Calculations with r2SCAN in VASP give the maximum atomic spin moment and gap between filled and empty levels of the 7 point defects in crystals that contain fluorine shown in the table. These calculations start from structures relaxed with PBEsol.

```
crystal  crystal structure                                                                defect  max. spin moment of an atom (μB)  gap between filled and empty levels (eV)
Y3SiF5               P-62m                                           Y vacancy, cell of 26 atoms                             0.100                                      0.00
Cs2HfF6              P-3m1                                          Cs vacancy, cell of 26 atoms                             0.101                                      0.00
NaBF4                 Cmcm                                          Na vacancy, cell of 35 atoms                             0.109                                      0.00
K2PtF6               P-3m1                                      F interstitial, cell of 28 atoms                             0.475                                      0.69
SrCaF4                R-3m  In-doped, −1.5% biaxial strain in the (0001) plane, cell of 24 atoms                             0.519                                      0.49
KAlF4               P4/mbm                                      F interstitial, cell of 25 atoms                             0.605                                      2.17
LiVF3                  R3c                                                                25% Ti                             2.722                                      1.11
```

As a rule, though not without exception, a crystal with a larger maximum atomic spin moment also has a larger gap between filled and empty levels. The trend does not hold for every pair. In-doped SrCaF4 has the larger maximum atomic spin moment (0.519 μB against 0.475 μB), yet its gap between filled and empty levels is smaller than that of the F interstitial in K2PtF6 (0.49 eV against 0.69 eV).